For 9 crystals of space group P4/mmm, the effective electron mass, minimum direct gap and effective hole mass were calculated with LDA using FLEUR. The results are tabulated below. Before these calculations, the structures were relaxed with PBE. The mean atomic mass column followed directly from each formula and was not calculated.

\begin{tabular}{lrrrr}
\hline
crystal & mean atomic mass (u) & electron mass (mₑ) & minimum direct gap (eV) & hole mass (mₑ) \\
\hline
LaYGa2O6 & 46 & 0.56 & 3.06 & 0.8 \\
BaHfAl2O6 & 47 & 0.54 & 2.44 & 2.1 \\
BaZrAl2O6 & 38 & 0.61 & 2.06 & 1.9 \\
Na6IBrO2 & 38 & 0.27 & 1.78 & 1.2 \\
CsPbBrCl2 & 98 & 0.22 & 1.71 & 0.2 \\
CsAgF2 & 70 & 0.43 & 1.61 & 1.8 \\
RbPbI2Br & 125 & 0.17 & 1.37 & 0.1 \\
K6IBrO2 & 47 & 0.31 & 0.77 & 1.2 \\
NaSnBr2Cl & 67 & 0.10 & 0.41 & 0.1 \\
\hline
\end{tabular}

The minimum direct gap was largest for LaYGa2O6, with 3.06 eV, and smallest for NaSnBr2Cl, with 0.41 eV. Crystals with a larger effective electron mass mostly had a larger minimum direct gap as well. An exception appeared between CsAgF2 and Na6IBrO2. The effective electron mass was 0.43 mₑ for CsAgF2 and 0.27 mₑ for Na6IBrO2, but the minimum direct gap was 1.61 eV and 1.78 eV, so the minimum direct gap of CsAgF2 was smaller. The 5 crystals that contain bromine had a mean minimum direct gap of 1.21 eV. The others had a mean of 2.29 eV.